**Calculated band gaps of crystals of three elements**

Calculations with TASK in GPAW 26.7.0 yield the band gaps of 11 crystals of three elements, which the table collects. The crystal structures had been relaxed beforehand with r2SCAN+D3(BJ). Only the mean atomic mass comes from the formula. It is not an outcome of the calculations.

| crystal | structure | mean atomic mass (u) | band gap (eV) |
|---|---|---|---|
| PtSnS4 | P2/m | 73.67 | 1.439 |
| H3C4S | P2_1/c | 10.39 | 3.051 |
| Zr2HfS6 | P-31m | 61.48 | 1.680 |
| Be2Br3Cl | Cm | 48.86 | 7.749 |
| ZrSeS | P2/m | 67.42 | 1.178 |
| WSeS | P3m1 | 98.29 | 0.415 |
| SiGeS4 | I4_1/a | 38.16 | 1.949 |
| ZnH6C2 | P2_1/c | 10.61 | 6.070 |
| ZrHf2S6 | P-31m | 71.17 | 1.761 |
| Zn2PI | P3m1 | 72.16 | 2.026 |
| CdH2O2 | P-3m1 | 29.28 | 3.513 |

A larger band gap is, for the most part, accompanied by a lower mean atomic mass. Compare Be2Br3Cl and H3C4S: the first has the larger band gap, 7.749 eV against 3.051 eV, but its mean atomic mass is higher, 48.86 u against 10.39 u. Zn2PI and Zr2HfS6 form a second exception: Zn2PI has the larger band gap (2.026 eV against 1.680 eV), yet its mean atomic mass is higher (72.16 u against 61.48 u). The largest band gap in the table belongs to Be2Br3Cl, the smallest band gap to WSeS. Averaged over the 7 crystals that contain sulfur, the band gap is 1.639 eV. Over the remaining crystals it is 4.840 eV.